This entry collects the longitudinal speed of sound, Young's modulus and formation energy of 9 crystals of space group Pm. All values come from MACE-MPA-0 calculations run in MACE.

```
crystal       longitudinal speed of sound (km/s)  Young's modulus (GPa)  formation energy (eV/atom)
TiNbWN3                                    7.370                    386                      −0.972
Al3GaP2N2                                  7.168                    126                      −0.663
Zr4CoNi3Si4                                6.419                    213                      −0.899
MgZnGa2In2O8                               6.225                    150                      −1.976
Co2NiPtB4                                  6.106                    190                      −0.168
CoNi5PdIrSi8                               6.022                    188                      −0.534
Zr2HfNiSi4                                 5.449                    143                      −0.636
CoNi2Cu3Sn2                                4.595                    120                      −0.022
NiPd3Ge4                                   4.395                    110                      −0.405
```

The highest longitudinal speed of sound in the set belongs to TiNbWN3 (7.370 km/s), and the lowest belongs to NiPd3Ge4 (4.395 km/s). On the whole, the longitudinal speed of sound runs against the formation energy. Where the formation energy is higher, the longitudinal speed of sound is usually lower. Compare Al3GaP2N2 with MgZnGa2In2O8. The former has the higher formation energy, −0.663 eV/atom against −1.976 eV/atom, but its longitudinal speed of sound is higher, 7.168 km/s against 6.225 km/s. The 6 crystals that contain nickel have a mean longitudinal speed of sound of 5.498 km/s, while the remaining ones average 6.921 km/s.